Formation energy and maximum zone-centre phonon frequency without LO shift of crystals that contain bismuth

We calculated the formation energy and maximum zone-centre phonon frequency without LO shift of 17 crystals that contain bismuth with MACE-MPA-0, using MACE. The results are collected in the table.

\begin{tabular}{lrrr}
\hline
crystal & structure & formation energy (eV/atom) & max. phonon at Γ, no LO shift (cm⁻¹) \\
\hline
Mg2BiBr & R-3m & -0.58 & 191.9 \\
B3BiO6 & C2 & -2.33 & 1375.7 \\
CuAuSn6Bi2 & C2 & 0.00 & 129.3 \\
Bi4P3Cl3 & Cm & -0.34 & 353.9 \\
CaLiBi & half-Heusler & -0.69 & 234.2 \\
Ni3CuBi2 & P-6m2 & 0.26 & 163.8 \\
BiAsO4 & I-4 & -1.32 & 789.7 \\
Li2AgBi & Cmcm & -0.32 & 342.9 \\
Hg2BiCl & R3m & -0.17 & 131.1 \\
Zn2AgBiO4 & Pmc2\_1 & -0.96 & 516.0 \\
NaRu2BiO6 & P4mm & -1.18 & 691.6 \\
LaAl2BiO6 & R32 & -2.83 & 705.6 \\
CuAgBi2 & Immm & 0.15 & 151.7 \\
LaYScBiO6 & Pm & -2.94 & 582.9 \\
NaBiSe2 & R3m & -0.58 & 213.1 \\
Cd2Bi & P6\_3/mmc & 0.09 & 100.5 \\
AgAuSn6Bi2 & C2 & -0.01 & 117.7 \\
\hline
\end{tabular}

As a tendency, a higher formation energy went with a lower maximum zone-centre phonon frequency without LO shift in this table. Comparing Ni3CuBi2 with AgAuSn6Bi2 gave an exception. Ni3CuBi2 had a higher formation energy, 0.26 eV/atom against −0.01 eV/atom, and still a maximum zone-centre phonon frequency without LO shift that was higher, 163.8 cm⁻¹ against 117.7 cm⁻¹. Taking only the 6 crystals that contain oxygen gave a mean formation energy of −1.93 eV/atom. The other crystals averaged −0.20 eV/atom. The formation energy was highest for Ni3CuBi2 (0.26 eV/atom) and lowest for LaYScBiO6 (−2.94 eV/atom).